# Table of Poisson's ratio and static permittivity for crystals of 5 elements

For this report I calculated the Poisson's ratio and static permittivity of 17 crystals of 5 elements with PBEsol, using the unnamed code, and the results are collected in the table.

```json
[
  {"crystal": "Zn2AlAgSeS3", "structure": "Cm", "Poisson's ratio": 0.337, "static relative permittivity": 9.24},
  {"crystal": "Cs2LiGaH5F", "structure": "Cm", "Poisson's ratio": 0.212, "static relative permittivity": 8.77},
  {"crystal": "CaMg2ZnCd2S6", "structure": "Cm", "Poisson's ratio": 0.385, "static relative permittivity": 8.14},
  {"crystal": "Li2AlInSeS3", "structure": "P1", "Poisson's ratio": 0.312, "static relative permittivity": 7.81},
  {"crystal": "Ca3LiMgB3N6", "structure": "R-3m", "Poisson's ratio": 0.278, "static relative permittivity": 15.81},
  {"crystal": "LiCdAgSiS4", "structure": "I-4", "Poisson's ratio": 0.344, "static relative permittivity": 8.77},
  {"crystal": "K2Li3TlI3Br3", "structure": "Cm", "Poisson's ratio": 0.327, "static relative permittivity": 14.08},
  {"crystal": "Mg3SiGe2P3N3", "structure": "P31m", "Poisson's ratio": 0.289, "static relative permittivity": 11.01},
  {"crystal": "MgZnGaAgS4", "structure": "I-4", "Poisson's ratio": 0.350, "static relative permittivity": 8.73},
  {"crystal": "ScGaSiGeO7", "structure": "P1", "Poisson's ratio": 0.315, "static relative permittivity": 11.31},
  {"crystal": "LiTaNbAgO6", "structure": "R3", "Poisson's ratio": 0.305, "static relative permittivity": 57.40},
  {"crystal": "Ba4I2BrClF4", "structure": "I4mm", "Poisson's ratio": 0.282, "static relative permittivity": 9.39},
  {"crystal": "Cs4Ca4SbAs2P", "structure": "I4mm", "Poisson's ratio": 0.285, "static relative permittivity": 13.27},
  {"crystal": "CaMg2ZnCd2Se6", "structure": "Cm", "Poisson's ratio": 0.389, "static relative permittivity": 8.89},
  {"crystal": "AlAgSiTeSe3", "structure": "P1", "Poisson's ratio": 0.272, "static relative permittivity": 10.54},
  {"crystal": "AlGaInB5N8", "structure": "Pm", "Poisson's ratio": 0.293, "static relative permittivity": 11.22},
  {"crystal": "Li2H6SeSO10", "structure": "P1", "Poisson's ratio": 0.283, "static relative permittivity": 6.18}
]
```

I also checked whether the static permittivity depends on the Poisson's ratio, but the values in the table show no clear link. Of all the crystals in the table, LiTaNbAgO6 has the highest static permittivity (57.40) and Li2H6SeSO10 the lowest (6.18).